## How crystals with the Heusler structure that contain indium differ in lattice parameter a and elastic constant C11

Calculations with PET-OMat-S in UPET 0.3.1 give the lattice parameter a and elastic constant C11 of 18 crystals with the Heusler structure that contain indium, collected in the table below.

```
crystal  a (Å)  C11 (GPa)
Sr2LaIn  8.491         11
Sr2SmIn  8.427         14
InAuSn2  7.357         43
In2NiSn  7.058         43
Li2InPb  6.953         39
Li2GdIn  6.918         73
MgInAg2  6.752         73
InAg2Au  6.709         82
Ta2InMo  6.631        146
LiIn2Pd  6.622         79
In2NiAg  6.615        104
LiIn2Pt  6.610        101
LiIn2Ru  6.526        112
LiIn2Rh  6.526        102
TmInFe2  6.506         65
Li2InCu  6.294         44
ScInNi2  6.271        157
InNi2Ag  6.174        122
```

Where the lattice parameter a is larger, the elastic constant C11 is mostly lower. The tendency has exceptions, among them Ta2InMo and Li2InCu. Although the lattice parameter a of Ta2InMo is larger, at 6.631 Å against 6.294 Å, its elastic constant C11 is higher: 146 GPa against 44 GPa. Take InAg2Au and Ta2InMo. Their lattice parameters a almost coincide at 6.709 Å and 6.631 Å, but their elastic constants C11, 82 GPa and 146 GPa, are clearly apart.